# Calculated electron affinity, ionisation energy and band gap of films that contain phosphorus

The table lists 6 films that contain phosphorus with their electron affinity, ionisation energy and band gap, calculated with WC in Quantum ESPRESSO 7.5. Relaxation of the structures had been done with r2SCAN in advance.

| crystal | crystal structure | film | electron affinity (eV) | ionisation energy (eV) | band gap (eV) |
|---|---|---|---|---|---|
| OsP2(010) | Pnnm | 14.7 Å | 4.911 | 5.419 | 0.508 |
| CdGeP2(110) | I-42d | 8.1 Å | 4.440 | 5.353 | 0.913 |
| CdSnP2(110) | I-42d | 8.3 Å | 4.349 | 5.253 | 0.904 |
| BiPO4(100) | Cmcm | 10.5 Å | 4.148 | 7.326 | 3.178 |
| AlInSbP(11-20) | P3m1 | 8.5 Å | 3.905 | 5.170 | 1.265 |
| Li4PH(001) | I4_1/a | 6.0 Å | 1.831 | 3.381 | 1.549 |

The ionisation energy and the electron affinity tend to increase together. Against the tendency, the electron affinity of BiPO4(100) is smaller than that of CdGeP2(110) (4.148 eV against 4.440 eV), although BiPO4(100) has the higher ionisation energy (7.326 eV against 5.353 eV).